Listed here are 6 tin-doped crystals together with their substitution energy and gap between filled and empty levels. The values were computed with PBEsol in VASP.

```
crystal	crystal structure	defect	substitution energy (eV)	gap between filled and empty levels (eV)
CdGeP2	I-42d	Sn-doped, cell of 32 atoms	0.1	0.74
MgCoGeO4	Imma	Sn-doped, cell of 28 atoms	0.5	0.50
Si7Ge	P3m1	Sn-doped, cell of 32 atoms	0.6	0.20
AlBiO3	R3c	Sn-doped, cell of 40 atoms	0.7	0.21
ScInN2	Pmm2	Sn-doped, cell of 24 atoms	0.8	0.00
GaCuO2	P6_3/mmc	Sn-doped, cell of 32 atoms	2.4	0.00
```

In general, the gap between filled and empty levels is smaller where the substitution energy is higher. Against the tendency, Sn-doped AlBiO3 shows a higher substitution energy than Sn-doped Si7Ge (0.7 eV against 0.6 eV) together with a larger gap between filled and empty levels (0.21 eV against 0.20 eV). Energies are stated for neutral defects, where atoms are exchanged with the pure elements.